None of the numbers below were measured. The mean nearest-neighbour distance and minimum direct gap of these 11 sheets that contain tellurium were calculated with PBEsol in VASP.

```
crystal	mean nearest-neighbour distance (Å)	minimum direct gap (eV)
Ga3In3Te2Se4	2.5591	1.2
CuTe2Br	2.4689	1.2
InBiTe2S	2.8584	1.0
Sc2SnTe4	2.9296	0.9
Sb2Te2S	2.8858	0.8
InSb3Te3Se3	2.8335	0.8
BiSbAs2Te3Se3	2.7406	0.8
P2Te2Se	2.6849	0.7
In2BiSbTe3Se3	2.7714	0.6
Ga3Tl3Te2Se4	2.5724	0.5
GeSb2Te2S2	2.7921	0.2
```

There is no clear trend linking mean nearest-neighbour distance and minimum direct gap among these crystals. With 2.5591 Å and 2.5724 Å, Ga3In3Te2Se4 and Ga3Tl3Te2Se4 are almost twins in mean nearest-neighbour distance. Their minimum direct gap is another matter: 1.2 eV for Ga3In3Te2Se4, 0.5 eV for Ga3Tl3Te2Se4. Among the 5 crystals that contain antimony, the mean minimum direct gap is 0.6 eV. The remaining crystals average 0.9 eV.